# Calculated densities of states near the Fermi level for crystals of space group R-3m

I ran rSCAN calculations in VASP for 16 crystals of space group R-3m, and the table collects the resulting densities of states near the Fermi level. I used crystal structures that had already been relaxed with r2SCAN. The mean atomic mass in the table follows from the formula alone, not from any calculation.

| crystal | mean atomic mass (u) | DOS within 0.2 eV of the Fermi level (states/eV per atom) |
|---|---|---|
| ZrTiN2 | 41.8 | 0.39 |
| CdGeN2 | 53.3 | 0.14 |
| Hf2Ti3CN4 | 56.9 | 0.36 |
| Hf2Cr3CN4 | 58.1 | 0.19 |
| AlRuBi2O6 | 64.2 | 0.29 |
| FeRuBi2O6 | 67.1 | 0.29 |
| Zr3Hf2CN4 | 69.9 | 0.29 |
| CoPtO2 | 71.5 | 0.13 |
| TaNbSi2 | 82.5 | 0.58 |
| AgAuO2 | 84.2 | 0.43 |
| Mo4Se3 | 88.7 | 0.50 |
| Cu4Pt | 89.9 | 0.32 |
| Ag | 107.9 | 0.27 |
| NaHg | 111.8 | 0.41 |
| HgZnTe2 | 130.3 | 0.56 |
| ZnPbTe2 | 131.9 | 0.11 |

Knowing the mean atomic mass of a crystal in this table does not help much in guessing its density of states near the Fermi level. If I sort the table by density of states near the Fermi level, TaNbSi2 comes out on top at 0.58 states/eV per atom and ZnPbTe2 at the bottom at 0.11 states/eV per atom.